Table of crystals of space group C2/m that contain oxygen with minimum direct gap and effective electron mass

We calculated the minimum direct gap and effective electron mass of 12 crystals of space group C2/m that contain oxygen. The method was LDA. The calculations ran in CP2K. The structures used here come from an earlier relaxation with PBE. Note the difference between the columns. The mean atomic mass follows from the formula, not from the calculations.

```
crystal,minimum direct gap (eV),electron mass (mₑ),mean atomic mass (u)
Si3SnO8,2.830,0.352,27.58
ZnSnO3,0.440,0.127,46.42
InCu7O4,0.694,0.218,51.97
Zn2P2O7,3.929,0.412,27.70
LaInCu2O4,0.976,0.488,55.60
Ti3Bi4O12,2.188,0.426,61.66
Zn2As2O7,2.001,0.273,35.69
Mg2Al3GaO8,3.631,0.329,23.38
Sc2Si2O7,4.363,1.964,23.46
ScGaO3,3.131,0.424,32.54
MgTiO3,2.793,2.652,24.03
MgSiO3,4.606,0.412,20.08
```

The minimum direct gap and the mean atomic mass tend to move in opposite directions. There may be exceptions. Compare Ti3Bi4O12 with ZnSnO3. Ti3Bi4O12 has a minimum direct gap of 2.188 eV, ZnSnO3 one of 0.440 eV. Still, Ti3Bi4O12 has a higher mean atomic mass, with 61.66 u against 46.42 u. Group the crystals by whether they contain silicon. There are 3 that do, with a mean minimum direct gap of 3.933 eV. The others have a mean minimum direct gap of 2.198 eV.